## Crystals of space group P3m1, volume per atom and minimum direct gap

Here you find 9 crystals of space group P3m1, each with its volume per atom and minimum direct gap. These numbers come from r2SCAN+D3(BJ) calculations run in VASP.

\begin{tabular}{lrr}
\hline
crystal & volume per atom (Å³) & minimum direct gap (eV) \\
\hline
HfPtSe3S & 22.820 & 1.3 \\
ZrHfS4 & 22.708 & 1.9 \\
SiGe2C3 & 11.644 & 2.5 \\
CdI2 & 36.141 & 2.8 \\
BeCd5Se3S3 & 24.887 & 1.3 \\
Cd5PbSe3S3 & 28.292 & 1.4 \\
MgCdS2 & 23.646 & 2.5 \\
ZrSnS4 & 22.968 & 2.0 \\
GaBi5Te5Se4 & 30.894 & 0.7 \\
\hline
\end{tabular}

The volume per atom does not follow the minimum direct gap in any clear way in this set. Splitting the table helps here: the 4 crystals that contain cadmium have an average volume per atom of 28.242 Å³, the other crystals one of 22.207 Å³.